Worked example: band gaps of crystals that contain sodium

In this exercise we work with 14 crystals that contain sodium, whose band gaps were computed at the PBEsol level in SIESTA. These values were computed on structures relaxed beforehand with r2SCAN. The mean atomic mass is not a calculated result: it follows directly from the formula.

\begin{tabular}{lrr}
\hline
crystal & mean atomic mass (u) & band gap (eV) \\
\hline
NaLiTaNbSe6 (Amm2) & 77.76 & 0.74 \\
Na2Hf3Cl8 (R3m) & 66.54 & 0.36 \\
NaZn2Ge2 (I4/mmm) & 59.80 & 0.00 \\
NaLiTa2S6 (Cmmm) & 58.42 & 0.00 \\
NaLiTa2O6 (R32) & 48.78 & 2.89 \\
NaLiSe2 (P6\_3/mmc) & 46.97 & 0.31 \\
NaLiSe2 (P3m1) & 46.97 & 0.25 \\
NaAuC2N2 (R-3) & 45.33 & 1.46 \\
Na2Ti3Cl8 (R3m) & 36.40 & 0.38 \\
NaNbO3 (P4/mbm) & 32.78 & 1.54 \\
NaNiO2 (C2/m) & 28.42 & 0.00 \\
NaS (P6\_3/mmc) & 27.52 & 1.19 \\
Na4MnSN2 (P4/mmm) & 25.87 & 0.00 \\
NaV2O5 (Pmmn) & 25.61 & 0.00 \\
\hline
\end{tabular}

Comparing band gap with mean atomic mass row by row, no consistent pattern appears.

Usually the band gaps obtained with PBEsol fall below the measured ones.